Calculated defect formation energy, outward shift of the neighbours and maximum shift of a host atom of point defects in crystals that contain phosphorus

The table lists the defect formation energy, outward shift of the neighbours and maximum shift of a host atom of 15 point defects in crystals that contain phosphorus, calculated with PET-OMAD-S in UPET 0.3.1.

```
crystal     crystal structure                                             defect  defect formation energy (eV)  mean outward shift of neighbours (Å)  max. shift of a host atom (Å)
CuSnPF                 P4/mmm                Sn-on-Cu antisite, cell of 32 atoms                          −0.1                                  0.33                          1.029
AlGaPN                   P3m1                       Ga vacancy, cell of 35 atoms                           3.1                                  0.25                          0.430
NbAsP                    C2/m                As-on-Nb antisite, cell of 36 atoms                           3.5                                  0.11                          0.196
Ga3As2P                 I-4m2                 As-on-P antisite, cell of 30 atoms                           0.2                                  0.07                          0.073
NiMoP                   P-62m                 P-on-Mo antisite, cell of 27 atoms                           2.2                                  0.01                          0.398
TaNbWP3                  P3m1                Nb-on-Ta antisite, cell of 24 atoms                          −0.2                                  0.00                          0.003
Ga2In2As3P               P3m1                 Ga-on-P antisite, cell of 32 atoms                           1.7                                  0.00                          0.054
AlGaSbP                   R3m                Ga-on-Al antisite, cell of 28 atoms                           0.0                                 −0.01                          0.030
Ta2Nb3P5                P-6m2          P vacancy (site 2 of 3), cell of 29 atoms                           4.3                                 −0.02                          0.034
Bi4P2Te5Se               P3m1         Bi vacancy (site 1 of 4), cell of 35 atoms                           1.4                                 −0.04                          0.169
AlIn5As2P4               P3m1  Al-on-In antisite (site 4 of 5), cell of 36 atoms                          −0.6                                 −0.14                          0.153
Al2InAuP4                Pmm2                 P-on-Au antisite, cell of 32 atoms                          −0.9                                 −0.15                          0.197
AlInP2                  P-4m2                 P-on-In antisite, cell of 32 atoms                           1.8                                 −0.24                          0.244
Al3P2N                   C222    N-on-P antisite (site 1 of 3), cell of 24 atoms                          −0.6                                 −0.30                          0.316
AlGa2As2P               I-4m2                       Al vacancy, cell of 29 atoms                           3.5                                 −0.31                          0.316
```

Defect formation energy varies independently of outward shift of the neighbours across the listed crystals, as far as the table shows. Crystals that contain aluminium (7 in total) show a mean outward shift of the neighbours of −0.13 Å, compared with 0.06 Å for the others. The outward shift of the neighbours ranges from −0.31 Å for the Al vacancy in AlGa2As2P to 0.33 Å for the Sn-on-Cu antisite in CuSnPF. All defects are neutral, and their energies refer to exchange of atoms with the pure elements.